## Computed formation energy, shear modulus and longitudinal speed of sound for a set of crystals that contain tellurium

The following table contains calculated formation energy, shear modulus and longitudinal speed of sound for 15 crystals that contain tellurium. All calculations used r2SCAN and were run in the unnamed code.

| crystal | formation energy (eV/atom) | shear modulus (GPa) | longitudinal speed of sound (km/s) |
|---|---|---|---|
| GeTe (rock salt) | 0.004 | 45.87 | 4.3 |
| Hg3TeS2 (P3m1) | −0.180 | 12.91 | 3.0 |
| MgNi5Te6 (P-31m) | −0.184 | 25.02 | 4.0 |
| GeSn4Te5 (R-3m) | −0.204 | 32.80 | 3.8 |
| FeTeS (Pmn2_1) | −0.209 | 93.55 | 5.9 |
| Hg4TeSe3 (P3m1) | −0.224 | 12.81 | 2.9 |
| CdAg2PbTeS3 (Cm) | −0.304 | 12.49 | 3.4 |
| HgZnTe2 (R3m) | −0.359 | 18.07 | 3.2 |
| RuTeSe (Pmn2_1) | −0.437 | 79.95 | 5.3 |
| Al2HgTe4 (P-42m) | −0.468 | 17.29 | 3.2 |
| PbTe (rock salt) | −0.513 | 26.23 | 3.1 |
| Cd3HgTe2SeS (Cm) | −0.537 | 14.13 | 3.3 |
| MgGa2Te3Se (P1) | −0.675 | 17.60 | 3.4 |
| ThSbTe (P4/nmm) | −1.222 | 35.86 | 3.7 |
| Zr6TeSe5 (P-62m) | −1.353 | 68.08 | 5.4 |

FeTeS shows the highest longitudinal speed of sound of all entries, 5.9 km/s. At the other end of the range lies Hg4TeSe3, with 2.9 km/s. The longitudinal speed of sound and the shear modulus are positively correlated in this set, in that a higher longitudinal speed of sound usually goes together with a higher shear modulus. CdAg2PbTeS3 and PbTe provide a counterexample. The longitudinal speed of sound of CdAg2PbTeS3 is higher (3.4 km/s against 3.1 km/s), but the shear modulus of CdAg2PbTeS3 is lower (12.49 GPa against 26.23 GPa). The 5 crystals that contain mercury have a mean longitudinal speed of sound of 3.1 km/s, compared with 4.2 km/s for the remainder.

No conclusion about the synthesis of these crystals can be drawn from calculations of this type, and some of the structures exist only on paper.